## Table of density of states near the Fermi level, net spin moment per atom and degree of spin polarisation near the Fermi level: crystals of space group Cmmm

The table below lists the density of states near the Fermi level, net spin moment per atom and degree of spin polarisation near the Fermi level of 6 crystals of space group Cmmm, as calculated with rSCAN in VASP 6.6.1. Before these calculations, the structures were relaxed with PBEsol.

| crystal | DOS within 0.2 eV of the Fermi level (states/eV per atom) | net moment per atom (μB) | degree of spin polarisation (%) |
|---|---|---|---|
| FeCo | 0.520 | 2.3 | 48.93 |
| FeCuBr4 | 0.503 | 0.8 | 23.69 |
| CoCu3 | 0.495 | 0.5 | 45.35 |
| VSnS4 | 0.290 | 0.2 | 69.21 |
| NbRuO4 | 0.539 | 0.2 | 67.14 |
| TiTaO4 | 0.447 | 0.1 | 72.98 |

Of all the crystals listed, FeCo has the largest net spin moment per atom (2.3 μB) and TiTaO4 the smallest (0.1 μB). There is a tendency for degree of spin polarisation near the Fermi level and net spin moment per atom to run in opposite directions: a higher degree of spin polarisation near the Fermi level generally comes with a smaller net spin moment per atom. Compare FeCo with FeCuBr4. The degree of spin polarisation near the Fermi level of FeCo is 48.93 %, that of FeCuBr4 23.69 %, and yet the net spin moment per atom of FeCo (2.3 μB) is larger than that of FeCuBr4 (0.8 μB).